Calculated effective hole mass, energy above the bulk and minimum direct gap for sheets that contain zirconium

Using GPAW with PBE+D3(BJ), the effective hole mass, energy above the bulk and minimum direct gap were calculated for 16 sheets that contain zirconium. The table shows the results.

```
crystal              form  hole mass (mₑ)  energy above the bulk (J/m²)  minimum direct gap (eV)
Zr2Se3S3     single layer            0.24                         0.408                      0.5
ZrPI         single layer            0.34                         0.479                      1.9
ZrSeS            5 layers            0.22                         0.470                      1.2
ZrBrN            2 layers            0.50                         0.256                      1.8
ZrHf3Se8     single layer            0.17                         0.440                      0.5
ZrHf2Ti2S10  single layer            0.21                         0.437                      1.0
ZrHfN2Cl2        2 layers            1.91                         0.289                      2.3
Zr2PtSnS8        2 layers            1.50                         0.352                      1.2
Zr2Se3S          2 layers            0.19                         0.455                      0.4
ZrHf3S8          2 layers            0.26                         0.419                      1.1
ZrHfS4           2 layers            0.26                         0.418                      1.0
ZrHf4Se10        2 layers            0.18                         0.460                      0.4
ZrHf3Se3S5   single layer            0.20                         0.406                      0.7
ZrHfTiS6         2 layers            0.23                         0.451                      1.1
ZrSnSe3S         2 layers            0.30                         0.388                      0.9
Zr2Hf2Se3S5      2 layers            0.20                         0.432                      0.6
```

On the whole, the minimum direct gap is larger where the effective hole mass is larger. The tendency does not hold for ZrSnSe3S and ZrSeS: ZrSnSe3S has the larger effective hole mass, 0.30 mₑ against 0.22 mₑ, but a smaller minimum direct gap, 0.9 eV against 1.2 eV.

Another case to look at is Zr2Se3S3 compared with ZrHf2Ti2S10. Although Zr2Se3S3 has the larger effective hole mass of the two, at 0.24 mₑ against 0.21 mₑ, its minimum direct gap is smaller: 0.5 eV for Zr2Se3S3, 1.0 eV for ZrHf2Ti2S10. Looking at the effective hole mass column, the largest value belongs to ZrHfN2Cl2 (1.91 mₑ) and the smallest to ZrHf3Se8 (0.17 mₑ).